Crystals of space group P4/mmm: degree of spin polarisation near the Fermi level and net spin moment per atom

Below are the degree of spin polarisation near the Fermi level and net spin moment per atom for 12 crystals of space group P4/mmm. All values were calculated with RPBE using SIESTA 5.4.2. The crystal structures were relaxed beforehand with PBEsol, a different method from the one used for these values.

```
crystal    degree of spin polarisation (%)  net moment per atom (μB)
HfRuSn2O6                                3                     0.130
CsGaRe2O6                               20                     0.034
MnFePd6                                 21                     1.093
Nb2FeRu                                 32                     0.372
Ta2FeRu                                 38                     0.352
V2FeRu                                  41                     0.318
Ca2MnNiO6                               52                     0.259
Ca2FeCuO4                               55                     0.419
Ba2CoHgO4                               56                     0.242
BaTi3O6                                 57                     0.178
Ca2NiCuO6                               62                     0.151
Fe5Co4Ni                                68                     2.159
```

In this table, no clear link between the degree of spin polarisation near the Fermi level and the net spin moment per atom can be seen.